Ionisation energy and electron affinity calculated for sheets that contain selenium

The table below lists the ionisation energy and electron affinity of 9 sheets that contain selenium. All values were calculated with HSE06@PBE in GPAW. Before these calculations, the crystal structures had been relaxed with rev-vdW-DF2.

```
crystal                      form  ionisation energy (eV)  electron affinity (eV)
WSe2       turned 180°, Se over W                   5.208                   3.352
Sn4TeSe2S                2 layers                   4.169                   3.510
GeSnSe2                  2 layers                   4.932                   3.784
SnSe                     2 layers                   4.641                   3.376
W2TeSe3                  2 layers                   4.716                   3.109
PbSe                     2 layers                   4.783                   3.225
Sn2SeS                   2 layers                   4.531                   3.437
Ge4TeSe3             single layer                   4.567                   3.252
ZrSe2                single layer                   6.007                   4.702
```

The ionisation energy ranges from 4.169 eV for Sn4TeSe2S to 6.007 eV for ZrSe2. The electron affinity does not follow the ionisation energy in any clear way for the crystals listed here.